## Table of effective electron mass and mean nearest-neighbour distance for crystals that contain gallium

For 15 crystals that contain gallium the calculated effective electron mass and mean nearest-neighbour distance are given below. The calculations used PBEsol and were run in ABINIT 10.8.3. Whether all of these crystals can be made is not something these calculations can tell. Some exist only on paper.

\begin{tabular}{lrrr}
\hline
crystal & structure & electron mass (mₑ) & mean nearest-neighbour distance (Å) \\
\hline
Li3Al2GaO6 & Cm & 0.38 & 1.781 \\
Al2GaInO6 & Cm & 0.30 & 1.850 \\
AlGaO3 & R3c & 0.33 & 1.884 \\
AlGa2N3 & P3m1 & 0.20 & 1.918 \\
AlGa2N3 & P6\_3mc & 0.21 & 1.919 \\
Al2GaInN4 & Pm & 0.21 & 1.930 \\
LuAlGa2O6 & R3 & 0.32 & 1.943 \\
GaN & wurtzite & 0.17 & 1.948 \\
ScGaO3 & R3c & 0.49 & 1.957 \\
Li3Al2GaO6 & C2/m & 0.52 & 1.963 \\
ScGaN2 & P3m1 & 0.27 & 1.984 \\
LuGaO3 & R3c & 0.36 & 1.987 \\
Sc3Zn2GaO8 & R-3m & 0.33 & 2.013 \\
Al5GaN6 & P4/mmm & 0.50 & 2.018 \\
AlGa5P6 & Cm & 0.20 & 2.355 \\
\hline
\end{tabular}

Effective electron mass and mean nearest-neighbour distance do not appear to be connected in any clear way here. The mean nearest-neighbour distance is largest for AlGa5P6, with 2.355 Å, and smallest for Li3Al2GaO6 (Cm), with 1.781 Å.